### Results for crystals with the fluorite structure: band gaps

We calculated band gaps for 7 crystals with the fluorite structure. The method was HSEsol and the program was VASP. The results are collected in the table below. The atomic positions and cell shapes had already been relaxed with PBEsol. The present calculations start from those structures. Unlike the other columns, the mean atomic mass was not computed. It is simply read off from the formula.

```
crystal  mean atomic mass (u)  band gap (eV)
PbF2                    81.73          5.638
NiCu2                   61.93          0.000
ZrO2                    41.07          4.972
HfO2                    70.16          5.335
TiO2                    26.62          2.480
CaCl2                   36.99          6.174
CeO2                    57.37          3.630
```

Of all the crystals here, CaCl2 has the largest band gap, with 6.174 eV. The smallest band gap is found for NiCu2, with 0.000 eV. We find no clear trend connecting mean atomic mass and band gap for these crystals. In TiO2 2.480 eV, ZrO2 4.972 eV, HfO2 5.335 eV, a single element is swapped for the next member of its group. With each swap the band gap goes up.